**Longitudinal speed of sound, elastic constant C12 and Poisson's ratio in crystals of three elements**

The following table gives longitudinal speed of sound, elastic constant C12 and Poisson's ratio for 9 crystals of three elements. Each value is a calculated one. The method is MACE-MPA-0, and the program is MACE 0.3.16.

| crystal | longitudinal speed of sound (km/s) | C12 (GPa) | Poisson's ratio |
|---|---|---|---|
| Rh6WMo (P-6m2) | 6.3 | 210 | 0.29 |
| Co3Rh2Ru (P3m1) | 6.1 | 172 | 0.29 |
| WSiGe (P3_212) | 6.3 | 141 | 0.27 |
| TiVFe2 (P4/mmm) | 6.2 | 106 | 0.28 |
| InMo4S8 (F-43m) | 5.5 | 70 | 0.30 |
| GdAlHg (P6_3/mmc) | 3.6 | 41 | 0.22 |
| AlIn5P6 (P-4m2) | 5.2 | 34 | 0.31 |
| Zn3Te2Se (P3m1) | 3.8 | 34 | 0.30 |
| LiInSe2 (P3m1) | 3.2 | 29 | 0.32 |

The elastic constant C12 is highest for Rh6WMo, at 210 GPa. It is lowest for LiInSe2, at 29 GPa. Crystals with a higher longitudinal speed of sound mostly have a higher elastic constant C12 as well. An exception is AlIn5P6. Its longitudinal speed of sound of 5.2 km/s is higher than the 3.6 km/s of GdAlHg. Its elastic constant C12 of 34 GPa is lower than the 41 GPa of GdAlHg.